The estimated Vickers hardness, formation energy and transverse speed of sound tabulated here were calculated for 9 crystals that contain antimony. The calculations used MACE-MPA-0+D3(BJ) and were run in MACE 0.3.16.

| crystal | structure | estimated Vickers hardness (GPa) | formation energy (eV/atom) | transverse speed of sound (km/s) |
|---|---|---|---|---|
| GaInSb2 | R3m | 3 | -0.0617 | 1.9 |
| Al2GaIn5Sb2P6 | Pm | 3 | -0.1773 | 2.2 |
| AlGa3In2Sb3As3 | Cm | 4 | -0.1615 | 2.2 |
| Ga4SbAs2P | P3m1 | 5 | -0.2498 | 2.6 |
| In5Sb2AsP2 | R3m | 3 | -0.0835 | 1.8 |
| Al3Ga3Sb2As3P | P31m | 5 | -0.2985 | 2.7 |
| Ga2SbAs | Pmc2_1 | 5 | -0.1992 | 2.4 |
| GaSb | wurtzite | 4 | -0.1169 | 2.2 |
| In3SbAs2 | Cmc2_1 | 3 | -0.1358 | 1.8 |

As a rule, though not without exceptions, the crystals with a higher transverse speed of sound are those with a lower formation energy. One departure from the trend involves GaInSb2 and In3SbAs2. The transverse speed of sound is 1.9 km/s for GaInSb2 and 1.8 km/s for In3SbAs2, whereas the formation energy is -0.0617 eV/atom and -0.1358 eV/atom respectively, so the formation energy of GaInSb2 is higher despite its higher transverse speed of sound. Whether every one of these crystals can actually be made is not something these calculations show. Some are known only on paper.